# Table of band gap and ionisation energy for films that contain scandium

Calculated band gap and ionisation energy of 7 films that contain scandium (revPBE, SIESTA). Geometries come from a prior relaxation with PBE.

| crystal | crystal structure | film | band gap (eV) | ionisation energy (eV) |
|---|---|---|---|---|
| ScAlMgO4(11-20) | R3m | 6.5 Å | 3.88 | 5.6 |
| Sc2SeC(11-20) | R-3m | 3.5 Å | 1.57 | 4.0 |
| Sc4InN5(110) | I4/mmm | 4.6 Å | 1.06 | 3.4 |
| YScInN3(11-20) | P3m1 | 6.7 Å | 0.98 | 3.4 |
| YSc4N5(100) | C2/m | 9.4 Å | 0.65 | 3.3 |
| YSc2N3(010) | Immm | 7.0 Å | 0.23 | 2.9 |
| Sc2AlN3(001) | Immm | 9.2 Å | 0.96 | 2.8 |

At 5.6 eV, the ionisation energy of ScAlMgO4(11-20) is the highest ionisation energy in the table. At 2.8 eV, that of Sc2AlN3(001) is the lowest ionisation energy. Where the ionisation energy is higher, the band gap is mostly larger as well. The trend does not hold for YSc4N5(100) and Sc2AlN3(001). YSc4N5(100) has the higher ionisation energy, 3.3 eV against 2.8 eV, but its band gap is smaller, 0.65 eV against 0.96 eV.